**Calculated net spin moment per atom, volume per atom and density of states near the Fermi level for crystals of space group P-6m2**

The table below lists the net spin moment per atom, volume per atom and density of states near the Fermi level of 11 crystals of space group P-6m2, all calculated with PBE+D3(BJ) in the unnamed plane-wave code.

```
crystal    net moment per atom (μB)  volume per atom (Å³)  DOS within 0.2 eV of the Fermi level (states/eV per atom)
VWS4                           0.13                  17.0                                                      0.306
ZrVS4                          0.13                  19.0                                                      0.331
LaVTe2Se2                      0.33                  27.2                                                      0.526
VBiSe4                         0.17                  23.0                                                      0.536
VMnSe2S2                       0.32                  17.3                                                      0.592
RuWO4                          0.13                  11.6                                                      0.625
ScVTe2Se2                      0.20                  23.7                                                      0.635
VReTe2S2                       0.14                  20.5                                                      0.667
VGaSe2S2                       0.22                  18.5                                                      0.680
TiTeS                          0.04                  21.4                                                      0.762
ReTeSe                         0.10                  21.6                                                      0.854
```

Of the crystals in the table, LaVTe2Se2 has the largest volume per atom (27.2 Å³) and RuWO4 the smallest volume per atom (11.6 Å³). The volume per atom does not follow the net spin moment per atom in any obvious way in this set. Among the 5 crystals that contain tellurium, the volume per atom averages 22.9 Å³, while the other crystals average 17.7 Å³.